# Calculated minimum direct gap and effective electron mass of crystals of four elements

The following table gathers 8 crystals of four elements. For each of them, the minimum direct gap and effective electron mass were obtained by calculation with PBEsol+D3(BJ) in SIESTA 5.4.2. The crystal structures had been relaxed beforehand with another method, PBE.

```
crystal            minimum direct gap (eV)  electron mass (mₑ)
CsAlBrF2 (Imm2)                      2.917                1.52
CsGaBrF2 (Imm2)                      3.170                0.89
CaLi4B2O6 (Pnnm)                     4.657                0.60
Zn2Al3GaO8 (Cm)                      2.231                0.29
Al3GaIn2N6 (P3m1)                    1.058                0.17
MgZn2CdO4 (P3m1)                     0.538                0.16
Zn5TeSeS3 (Imm2)                     1.138                0.12
AlGa2In3N6 (Cm)                      0.611                0.09
```

The effective electron mass tends to follow the minimum direct gap. Crystals whose minimum direct gap is larger mostly show a larger effective electron mass, though not in every case. The tendency does not hold for CaLi4B2O6 and CsAlBrF2. Here the crystal with the larger minimum direct gap, CaLi4B2O6 (4.657 eV against 2.917 eV), has the smaller effective electron mass: 0.60 mₑ against 1.52 mₑ. The largest minimum direct gap in the table belongs to CaLi4B2O6 (4.657 eV), the smallest to MgZn2CdO4 (0.538 eV).